**Crystals that contain germanium with their computed maximum zone-centre phonon frequency without LO shift, minimum optical phonon frequency and mean nearest-neighbour distance**

Listed are 7 crystals that contain germanium together with their maximum zone-centre phonon frequency without LO shift, minimum optical phonon frequency and mean nearest-neighbour distance. The numbers come from calculations with LDA, run in SIESTA.

```
crystal,"max. phonon at Γ, no LO shift (cm⁻¹)",min. optical phonon at Γ (cm⁻¹),mean nearest-neighbour distance (Å)
Si5Ge3 (P-43m),477,95,2.368
Al2GeTe4 (R-3m),286,24,2.746
WGe2 (I4/mmm),279,175,2.668
GeSe2 (CdI2 type),274,128,2.587
GeSb2Te2S2 (R3m),244,41,2.804
GeBi2Te4 (R-3m),153,35,3.025
GeSnTe2 (R-3m),148,-46,3.016
```

At 3.025 Å, GeBi2Te4 tops the table in mean nearest-neighbour distance, while Si5Ge3 sits at the bottom with 2.368 Å. Looking down the table, you will see that a smaller mean nearest-neighbour distance mostly comes with a higher maximum zone-centre phonon frequency without LO shift, although not in every case. Compare Al2GeTe4 with GeSe2. The maximum zone-centre phonon frequency without LO shift is 286 cm⁻¹ for Al2GeTe4 and 274 cm⁻¹ for GeSe2, so Al2GeTe4 has the higher maximum zone-centre phonon frequency without LO shift. Even so, its mean nearest-neighbour distance is larger: 2.746 Å against 2.587 Å.

The phonon frequencies below follow the usual convention, with imaginary values printed as negative numbers. Their presence means this form of the structure is not stable.